# Calculated effective electron mass, band gap and effective hole mass for crystals that contain tungsten

This page collects the effective electron mass, band gap and effective hole mass of 7 crystals that contain tungsten, as calculated with optB88-vdW in CP2K 2026.2. For the structures, we used geometries relaxed with PBE+D3(BJ). The column for mean atomic mass is derived from the formula alone and is not a calculated result.

| crystal | electron mass (mₑ) | band gap (eV) | mean atomic mass (u) | hole mass (mₑ) |
|---|---|---|---|---|
| W2TeS3 (Imm2) | 0.5 | 0.37 | 98.6 | 1.3 |
| W2Te3Se (P-6m2) | 0.5 | 0.40 | 138.2 | 0.6 |
| WMoTe2Se2 (P3m1) | 0.5 | 0.66 | 115.5 | 0.9 |
| W4Te3S5 (Cm) | 0.5 | 0.68 | 106.5 | 0.9 |
| W2TeSe3 (P2_1/m) | 0.6 | 0.71 | 122.0 | 0.9 |
| WMoS4 (Pmma) | 0.6 | 0.76 | 68.0 | 0.7 |
| WMoS4 (P-6m2) | 0.6 | 0.81 | 68.0 | 0.7 |

- Of all the entries, WMoS4 (P-6m2) comes out with the largest band gap (0.81 eV) and W2TeS3 with the smallest band gap (0.37 eV).
- There is a general tendency here: where the effective electron mass is larger, the band gap is usually larger as well.
- Of the crystals in the table, 3 contain molybdenum. Their mean band gap is 0.74 eV, while that of the others is 0.54 eV.